We calculated the formation energy, mean nearest-neighbour distance and product of resistivity and mean free path of 10 crystals of space group I4/mmm. The method was r2SCAN, and the runs were done in the unnamed code. Keep in mind that the mean atomic mass is not computed. It is fixed by the formula.

```
crystal  formation energy (eV/atom)  mean nearest-neighbour distance (Å)  mean atomic mass (u)  resistivity × mean free path (×10⁻¹⁶ Ω m²)
LiCd2P2                       -0.05                               2.7032                 58.74                                       17.95
Al4Cu                         -0.07                               2.6806                 34.29                                        7.37
Pt2W                          -0.21                               2.7358                191.33                                       34.97
Pt3W                          -0.25                               2.7497                192.27                                        9.50
Ta3Pd2                        -0.31                               2.7431                151.14                                        9.93
Ta2Ru                         -0.33                               2.7543                154.32                                        8.70
TiNbAl2                       -0.45                               2.8134                 48.68                                       11.48
Ti2VC3                        -0.89                               2.0985                 30.45                                       11.70
YRu2Si2                       -0.98                               2.5229                 69.44                                       13.50
Ti3CN2                        -1.68                               2.1157                 30.60                                        8.54
```

Pt2W has the largest product of resistivity and mean free path here, 34.97 ×10⁻¹⁶ Ω m². Al4Cu has the smallest, 7.37 ×10⁻¹⁶ Ω m². Does the mean atomic mass follow the product of resistivity and mean free path? In this table, not in any clear way. Compare Ta2Ru and Ti3CN2. Their product of resistivity and mean free path is nearly the same, 8.70 ×10⁻¹⁶ Ω m² and 8.54 ×10⁻¹⁶ Ω m². Their mean atomic mass is clearly different, 154.32 u and 30.60 u.